Listed here are 13 crystals of space group I4/m with their formation energy and minimum direct gap. These are calculated values, obtained with r2SCAN in the unnamed code, not measurements.

| crystal | formation energy (eV/atom) | minimum direct gap (eV) |
|---|---|---|
| ThAl4C4 | -0.389 | 0.59 |
| Sr2HfSnO6 | -3.076 | 4.99 |
| Sr2HfTiO6 | -3.543 | 3.20 |
| Mg4CdO5 | -2.560 | 4.02 |
| PbTiO3 | -2.545 | 2.64 |
| Sr2TaGaO6 | -3.052 | 4.61 |
| TaPb2BiO6 | -1.853 | 2.21 |
| Ba4SrO5 | -2.790 | 2.53 |
| Sc4AlN5 | -1.961 | 1.55 |
| Ba4PbO5 | -2.431 | 2.93 |
| Sr5TeSe4 | -2.296 | 2.85 |
| ScTaPb2O6 | -2.594 | 2.91 |
| Mg4ZnO5 | -2.687 | 4.77 |

Of the crystals listed, ThAl4C4 has the highest formation energy, at -0.389 eV/atom, and Sr2HfTiO6 has the lowest formation energy, at -3.543 eV/atom. The minimum direct gap and the formation energy tend to run in opposite directions here. Where the minimum direct gap is larger, the formation energy is mostly lower. One exception is Ba4PbO5. Its minimum direct gap is larger than that of Ba4SrO5 (2.93 eV against 2.53 eV), yet its formation energy is higher (-2.431 eV/atom against -2.790 eV/atom). Of the crystals listed, 10 contain oxygen. Their mean formation energy is -2.713 eV/atom, while that of the others is -1.549 eV/atom.